### Calculated ionisation energy and electron affinity of single layers that contain sulfur

For each of the 6 single layers that contain sulfur below, the ionisation energy and electron affinity were calculated with PBE+rVV10L, using VASP 6.6.1.

```
crystal   ionisation energy (eV)  electron affinity (eV)
TiS2                       6.779                    6.05
Sn2SeS                     4.358                    3.46
InS                        6.412                    4.61
ZrTiSnS6                   6.409                    5.90
MoS2                       5.948                    4.21
ZrTiPtS6                   6.104                    5.22
```

In terms of electron affinity, TiS2 comes top with 6.05 eV and Sn2SeS bottom with 3.46 eV. On the whole, the ionisation energy tends to be higher where the electron affinity is larger. ZrTiSnS6 and InS run against this trend. The electron affinity of ZrTiSnS6 is larger (5.90 eV versus 4.61 eV), while its ionisation energy is lower (6.409 eV versus 6.412 eV).